# Calculation record: mean nearest-neighbour distance, lattice parameter c, density and formation energy of crystals of space group Pnnm

Calculations with LDA in SIESTA gave the mean nearest-neighbour distance, lattice parameter c, density and formation energy of 10 crystals of space group Pnnm, which the table reports.

| crystal | mean nearest-neighbour distance (Å) | c (Å) | density (g/cm³) | formation energy (eV/atom) |
|---|---|---|---|---|
| InSe | 2.65 | 4.122 | 6.461 | −0.52 |
| InS | 2.52 | 3.943 | 5.504 | −0.69 |
| LiAgS2 | 2.44 | 3.563 | 4.330 | −0.55 |
| NiAs2 | 2.32 | 3.505 | 7.284 | −0.25 |
| LiAuS2 | 2.44 | 3.496 | 6.184 | −0.58 |
| OsSb2 | 2.62 | 3.208 | 11.256 | 0.09 |
| MoSb2 | 2.69 | 3.190 | 8.202 | 0.21 |
| CrSb2 | 2.64 | 3.145 | 7.740 | 0.18 |
| FeSb2 | 2.52 | 3.125 | 8.591 | −0.02 |
| WSb2 | 2.74 | 3.007 | 10.547 | 0.43 |

Of all entries, InSe has the largest lattice parameter c (4.122 Å) and WSb2 the smallest lattice parameter c (3.007 Å). Crystals with a larger lattice parameter c tend to have a lower formation energy. InSe and LiAuS2 depart from this tendency. The lattice parameter c of InSe is larger (4.122 Å against 3.496 Å), but its formation energy is higher (−0.52 eV/atom against −0.58 eV/atom). The comparison of MoSb2 with FeSb2 gives a further exception. Although the lattice parameter c of MoSb2 is larger (3.190 Å against 3.125 Å), its formation energy is higher than that of FeSb2 (0.21 eV/atom against −0.02 eV/atom). The series CrSb2 3.145 Å, MoSb2 3.190 Å, WSb2 3.007 Å varies a single element down its group. The lattice parameter c rises at some steps and falls at others.